Using PBEsol in VASP 6.6.1, we calculated the formation energies of 9 crystals that contain silicon, and the results are listed below. For mean atomic mass, the formula is all that is needed, so this column is not a calculated property.

```
crystal,structure,mean atomic mass (u),formation energy (eV/atom)
Si8Ge3C,Cm,37.88,0.256
Si4Ge7Sn,Cm,61.62,0.053
Cd4Si3GeAs4P4,P1,64.38,-0.124
CoSiGe,P4/nmm,53.22,-0.374
ZrHf2TiSi4,Pmmm,76.05,-0.562
Pt6Si2Ge,Cmmm,144.36,-0.632
ZrTaSi2,Pmn2_1,82.09,-0.747
La2AuPt3Si2Sn2,C2,135.36,-0.804
ZrHfSi2,P2_1/c,81.47,-0.963
```

A higher mean atomic mass mostly comes with a lower formation energy in this table, though not in every case. Exceptions exist. Take Pt6Si2Ge: its mean atomic mass, 144.36 u, is higher than that of ZrHfSi2, 81.47 u. Yet its formation energy, -0.632 eV/atom, is higher than that of ZrHfSi2, -0.963 eV/atom.